### Table of maximum shift of a host atom, outward shift of the neighbours and defect formation energy for point defects in crystals that contain zirconium

Below are the maximum shift of a host atom, outward shift of the neighbours and defect formation energy of 11 point defects in crystals that contain zirconium, all calculated with PET-MAD-S 1.6 in UPET.

```
crystal     crystal structure                                                                                            defect  max. shift of a host atom (Å)  mean outward shift of neighbours (Å)  defect formation energy (eV)
ZrHf2CN2                 Imm2                               Zr vacancy, −1% biaxial strain in the (001) plane, cell of 29 atoms                          0.104                                 0.074                           3.7
ZrTi4N5                  C2/m                                                        Ti vacancy (site 1 of 2), cell of 29 atoms                          0.110                                 0.079                           3.1
Li2ZrRh4Bi               R-3m                                                               Li-on-Zr antisite, cell of 32 atoms                          0.066                                -0.006                           2.8
ZrTi2Ga4               I4/mmm                                                                      Ti vacancy, cell of 27 atoms                          0.110                                -0.079                           2.1
ZrMo2             cubic Laves                                                               Mo-on-Zr antisite, cell of 24 atoms                          0.038                                -0.033                           1.5
ZrTiNbN3                 I4mm  N vacancy (next to 4 Nb, 1 Ti and 1 Zr), −1% biaxial strain in the (001) plane, cell of 29 atoms                          0.092                                -0.053                           1.4
ZrNbC2                   R-3m                                                                       C vacancy, cell of 27 atoms                          0.143                                 0.103                           0.8
ZrN                 NiAs type                                                                      Zr vacancy, cell of 35 atoms                          0.132                                 0.122                           0.5
Sr3Mg2Zr3               P-4m2                                                       Sr vacancy (14-fold site), cell of 31 atoms                          0.506                                -0.045                           0.4
Zr4Hf3Sn                 Pmm2                                 Hf-on-Zr antisite (next to 5 Hf, 1 Sn and 6 Zr), cell of 32 atoms                          0.023                                -0.009                           0.0
Zr3CN2                  P-3m1                                                                 N-on-C antisite, cell of 36 atoms                          0.023                                 0.013                          -1.7
```

For these crystals, the outward shift of the neighbours does not follow the maximum shift of a host atom in any obvious way.